**Gap between filled and empty levels and maximum atomic spin moment across point defects in crystals that contain nitrogen**

Here are 16 point defects in crystals that contain nitrogen, each with its gap between filled and empty levels and maximum atomic spin moment as calculated with HSE06@PBE in GPAW 26.7.0. The structures come from an earlier relaxation with r2SCAN.

| crystal | crystal structure | defect | gap between filled and empty levels (eV) | max. spin moment of an atom (μB) |
|---|---|---|---|---|
| B2PN | P3m1 | P vacancy, cell of 35 atoms | 1.6 | 0.1 |
| AlN | zinc blende | N interstitial, cell of 33 atoms | 1.8 | 0.2 |
| NaNO2 | Imm2 | O vacancy, cell of 31 atoms | 2.5 | 0.5 |
| Ta3NbN4O4 | Cm | Mo-doped, cell of 48 atoms | 1.5 | 0.7 |
| Si5GeN8 | Pm | 6.25% C | 1.9 | 0.2 |
| Si3N4 | P6_3/m | C-doped, cell of 28 atoms | 1.9 | 0.2 |
| Li4HN | I4_1/a | C-doped, cell of 60 atoms | 1.5 | 0.2 |
| Hf2N2O | I4/mmm | N interstitial, cell of 26 atoms | 2.0 | 0.2 |
| B6PN5 | R3 | B-on-P antisite, cell of 48 atoms | 1.3 | 0.2 |
| BN | – | Sn-doped, sheet, cell of 32 atoms | 1.4 | 0.2 |
| Si3Ge3N8 | Pm | N vacancy (site 2 of 8), cell of 27 atoms | 1.3 | 0.2 |
| Si2Ge3SnN8 | Pm | C-doped, cell of 28 atoms | 1.9 | 0.2 |
| BaC2S2N2 | C2/c | C vacancy, cell of 27 atoms | 2.6 | 0.4 |
| Al3Ga2InN6 | Cm | Al vacancy (site 3 of 3), cell of 35 atoms | 0.3 | 0.3 |
| NaH2N | Fddd | N interstitial, cell of 33 atoms | 2.7 | 0.2 |
| Si2GeN4 | P1 | N vacancy (site 8 of 16), cell of 27 atoms | 1.3 | 0.2 |

Knowing the maximum atomic spin moment of a crystal in this table says little about its gap between filled and empty levels. The N interstitial in NaH2N has the largest gap between filled and empty levels in the table, at 2.7 eV. The Al vacancy in Al3Ga2InN6 has the smallest gap between filled and empty levels, at 0.3 eV.